Point defects in crystals that contain selenium: change in volume per atom, distance to the site's neighbours and density of states near the Fermi level

This table contains 8 point defects in crystals that contain selenium and their change in volume per atom, distance to the site's neighbours and density of states near the Fermi level, each calculated with PBEsol in the unnamed plane-wave code.

```
crystal   crystal structure                      defect  change in volume (%)  mean distance to neighbours (Å)  DOS within 0.4 eV of the Fermi level (states/eV per atom)
Ti5Se4                 I4/m   S-doped, cell of 27 atoms                -0.777                             2.49                                                        0.7
Cu3AsSe4              I-42m  Mo-doped, cell of 32 atoms                -0.361                             2.37                                                        0.4
CdSe              rock salt  Zn-doped, cell of 32 atoms                -0.170                             2.77                                                        0.3
GaCuSe2                P3m1  Sn-doped, cell of 36 atoms                 0.895                             2.90                                                        0.2
Ti3SeS2                  Cm  Hf-doped, cell of 36 atoms                 1.065                             2.55                                                        0.3
Cd3SeS2               P-3m1                    5.56% Bi                 1.665                             2.92                                                        0.2
TiSe                   Pnma                    6.25% Sn                 2.736                             2.83                                                        0.6
InAgSe2                R-3m                    12.5% Bi                 3.420                             2.93                                                        0.3
```

At 3.420 %, the change in volume per atom of InAgSe2 with 12.5% Bi is the largest in the set. That of S-doped Ti5Se4, -0.777 %, is the smallest. Where the distance to the site's neighbours is larger, the change in volume per atom is usually larger as well. The tendency does not hold for S-doped Ti5Se4 and Mo-doped Cu3AsSe4. Although S-doped Ti5Se4 has the larger distance to the site's neighbours, 2.49 Å compared with 2.37 Å, its change in volume per atom of -0.777 % is smaller than the -0.361 % of Mo-doped Cu3AsSe4. The distance to the site's neighbours of Cd3SeS2 with 5.56% Bi (2.92 Å) is close to that of InAgSe2 with 12.5% Bi (2.93 Å), whereas the change in volume per atom differs markedly, at 1.665 % and 3.420 %.